**Density and volume per atom for a set of crystals of two elements**

Shown below are 9 crystals of two elements with their density and volume per atom. All values were calculated with PBE using VASP 6.6.1. The densities may be slightly too low, since PBE usually gives volumes a little larger than measured.

| crystal | structure | density (g/cm³) | volume per atom (Å³) |
|---|---|---|---|
| ReB3 | P4/mmm | 10.7 | 8.48 |
| MoGe | Pmma | 9.2 | 15.25 |
| Tb4S | Pm-3m | 7.3 | 30.26 |
| Sb3Se | Fm-3m | 7.2 | 25.61 |
| AgSi | P4/nmm | 6.7 | 16.81 |
| Zr4Ag | P-62m | 5.3 | 29.74 |
| SbSe5 | P4mm | 4.9 | 29.18 |
| Sn2As3 | Amm2 | 4.7 | 32.78 |
| Ba3Pb2 | Pm-3m | 4.6 | 59.13 |

Of the crystals in the table, ReB3 has the highest density at 10.7 g/cm³, and Ba3Pb2 has the lowest, at 4.6 g/cm³. The density and the volume per atom broadly move in opposite directions: where the density is higher, the volume per atom is mostly smaller. Tb4S and AgSi go against this tendency. The density of Tb4S is higher (7.3 g/cm³ against 6.7 g/cm³), while its volume per atom is larger: 30.26 Å³ against 16.81 Å³. The atoms of Tb4S have a mean mass of 134 u, while those of AgSi average 68 u. Because density is the mean atomic mass divided by the volume per atom, this makes Tb4S the denser of the two, even though its volume per atom is larger.